The table lists the net spin moments per atom of 14 crystals that contain vanadium, calculated with r2SCAN in VASP 6.6.1. All calculations start from structures previously relaxed with PBEsol. Unlike the other columns, the mean atomic mass does not come from the calculations but from the formula.

```
crystal,structure,mean atomic mass (u),net moment per atom (μB)
VMnAs2Br2,Pm,69.26,0.696
Ba2VSbO6,Fm-3m,54.34,0.200
Ce2NbVO8,I-4,46.01,0.167
Li2VSe2,Fmm2,44.55,0.600
Sr2VSbO6,Fm-3m,44.39,0.200
TiTaNbVO8,Pmm2,41.72,0.239
NbVO4,I4_1md,34.64,0.333
NbVO4,Pc,34.64,0.334
NaVS2,R-3m,34.51,0.500
ZrTiV2O8,C222,30.75,0.167
TiVO4,I4_1md,27.13,0.167
Li2V3MnO8,R3m,24.97,0.571
LiVF4,I4_1md,22.31,0.333
VBO3,R-3c,21.95,0.400
```

Sorting by net spin moment per atom leaves the mean atomic mass without a recognizable pattern.